Below are the heat capacity at 300 K, density and Grüneisen parameter of 7 crystals with the rock-salt structure. Each value was computed with PBEsol in Quantum ESPRESSO 7.5.

```
crystal,isobaric heat capacity at 300 K (J/(K·mol of atoms)),density (g/cm³),Grüneisen parameter at 300 K
TiB,19.40,4.3,1.2
HfC,18.95,12.9,1.6
ZrC,18.93,6.7,1.6
ZrN,20.06,7.4,1.8
InTe,25.76,6.9,2.0
YN,21.02,6.0,1.8
TiC,17.09,5.0,1.5
```

- Of the crystals listed, InTe has the largest Grüneisen parameter, 2.0, and TiB has the smallest, 1.2.
- As a rule, a higher heat capacity at 300 K goes with a larger Grüneisen parameter, though not in every case.
- Compare TiB (heat capacity at 300 K 19.40 J/(K·mol of atoms), Grüneisen parameter 1.2) with ZrC (heat capacity at 300 K 18.93 J/(K·mol of atoms), Grüneisen parameter 1.6). The heat capacity at 300 K is higher for TiB, but the Grüneisen parameter is smaller, contrary to the tendency.